Values of formation energy and mean nearest-neighbour distance are given for 15 crystals that contain zirconium. All were calculated with PBE in CP2K.

```
crystal	formation energy (eV/atom)	mean nearest-neighbour distance (Å)
ZrHfGe2O8 (I-4m2)	-2.513	1.83
LiZr2S4 (C2/m)	-1.618	2.59
ZrTi3O8 (I-42m)	-3.045	1.91
ZrHfO4 (R-3m)	-3.453	2.19
ZrTaC2 (P3m1)	-0.861	2.27
ZrHfO4 (Pc)	-3.526	2.07
ZrHf3Se8 (P-4m2)	-1.076	2.68
Sr2ZrHfO6 (Pmma)	-3.371	2.18
SrZrO3 (P4mm)	-3.249	2.20
ZrP2 (Pnma)	-1.037	2.60
ZrC (rock salt)	-0.939	2.36
ZrHfTiCN2 (Amm2)	-1.539	2.22
ZrHf2TiSe8 (I-42m)	-1.007	2.58
Zr3C2 (P6_3/mmc)	-0.781	2.28
Zr4Nb2N3 (C2/m)	-1.124	2.23
```

A higher formation energy mostly goes with a larger mean nearest-neighbour distance in this set. Against the trend, Zr3C2, although its formation energy (-0.781 eV/atom) is higher than that of ZrHf3Se8 (-1.076 eV/atom), has a mean nearest-neighbour distance of 2.28 Å, which is smaller than the 2.68 Å of ZrHf3Se8. Of all entries, ZrHf3Se8 has the largest mean nearest-neighbour distance, 2.68 Å, and ZrHfGe2O8 the smallest mean nearest-neighbour distance, 1.83 Å.